## Calculated mean nearest-neighbour distance and Fermi velocity of crystals of space group C2/m

Calculations with SIESTA at the LDA level yielded the mean nearest-neighbour distance and Fermi velocity reported below for 8 crystals of space group C2/m.

| crystal | mean nearest-neighbour distance (Å) | mean Fermi velocity (×10⁵ m/s) |
|---|---|---|
| MnCoPd2 | 2.59 | 2.6 |
| CdNiPt2 | 2.64 | 3.4 |
| ZnNiPt2 | 2.60 | 3.5 |
| InNiPt2 | 2.66 | 4.1 |
| TiNbMo2 | 2.69 | 4.8 |
| GaAlSb2 | 2.82 | 10.2 |
| In2Ag | 3.03 | 11.3 |
| CuSn3 | 2.76 | 11.6 |

A higher Fermi velocity is mostly found in crystals whose mean nearest-neighbour distance is also larger. For CdNiPt2 and ZnNiPt2 the tendency does not hold. With 2.64 Å, the mean nearest-neighbour distance of CdNiPt2 is larger than the 2.60 Å of ZnNiPt2, yet its Fermi velocity, 3.4 ×10⁵ m/s, is lower than 3.5 ×10⁵ m/s.